# Calculated band gaps of crystals that contain oxygen

Here we compare 14 crystals that contain oxygen in terms of their band gaps. The values were computed with PBE+D3, using VASP. All structures were first relaxed with PBE and then used as they were. The mean atomic mass is included for reference. It comes from the formula, not from the calculations.

\begin{tabular}{lrr}
\hline
crystal & mean atomic mass (u) & band gap (eV) \\
\hline
ZnCuSn2O6 (R3) & 46.2 & 0.000 \\
Zn2CdO3 (Cmc2\_1) & 48.5 & 0.272 \\
GeSnO3 (R32) & 47.9 & 0.651 \\
GeSnO4 (Cmmm) & 42.6 & 0.654 \\
Cd2GeSnO6 (R3) & 51.2 & 0.663 \\
ZnSnO3 (R3c) & 46.4 & 1.073 \\
Ag3AuAs4O12 (C2) & 50.6 & 1.096 \\
SrGeO3 (R32) & 41.6 & 1.332 \\
MgZnO2 (P4/mmm) & 30.4 & 1.437 \\
Mg2ZnCdO4 (Amm2) & 36.3 & 1.502 \\
AlGa3In4O12 (R3) & 44.4 & 1.730 \\
CdSeO4 (Cmcm) & 42.6 & 1.755 \\
AlInO3 (R3c) & 38.0 & 2.298 \\
SiO2 (P6\_322) & 20.0 & 5.448 \\
\hline
\end{tabular}

As a rule, crystals with a larger band gap tend to have a lower mean atomic mass, though the tendency is not strict. A counterexample is provided by Cd2GeSnO6 and ZnCuSn2O6. With a band gap of 0.663 eV, Cd2GeSnO6 lies above ZnCuSn2O6 at 0.000 eV, but its mean atomic mass, at 51.2 u, is higher than the 46.2 u found for ZnCuSn2O6. The band gap is largest for SiO2 (5.448 eV) and smallest for ZnCuSn2O6 (0.000 eV).